This table covers 11 point defects in crystals that contain sulfur. Their distance to the site's neighbours and change in volume per atom were obtained from calculations with PBE+D3(BJ) in GPAW.

```
crystal     crystal structure                                                              defect  mean distance to neighbours (Å)  change in volume (%)
TaMo3Te2S6              P-6m2                                          Bi-doped, cell of 36 atoms                            2.910                   0.1
TiSnS4                  P-3m1                                                              25% Cl                            2.790                   4.4
Ga3InSe2S2               P3m1                                                              25% Sb                            2.752                   2.6
TaMoSe2S2               P-6m2                                           I-doped, cell of 24 atoms                            2.729                   0.7
WMo3S8                  P-6m2                                                            12.5% Br                            2.681                   2.8
HfSeS                   P-3m1                                          Zr-doped, cell of 24 atoms                            2.670                   0.0
TiSnTeS3                 P3m1                                          As-doped, cell of 24 atoms                            2.624                  -1.4
SnSeS                    C2/m                                                              25% Nb                            2.565                  -2.4
Ga4Te3S                  P3m1  Fe-doped, −2% biaxial strain in the (0001) plane, cell of 32 atoms                            2.518                  -0.8
GaS                  P6_3/mmc                                                            6.25% Cd                            2.507                   0.5
WMo3Se4S4                P3m1                                                               25% P                            2.405                  -1.9
```

Where the change in volume per atom is larger, the distance to the site's neighbours is usually larger too. Take WMo3S8 with 12.5% Br and Bi-doped TaMo3Te2S6. The change in volume per atom of WMo3S8 with 12.5% Br is larger, 2.8 % against 0.1 %, but its distance to the site's neighbours, 2.681 Å, is smaller than that of Bi-doped TaMo3Te2S6, 2.910 Å. Bi-doped TaMo3Te2S6 shows the largest distance to the site's neighbours in the table (2.910 Å), while WMo3Se4S4 with 25% P shows the smallest distance to the site's neighbours (2.405 Å).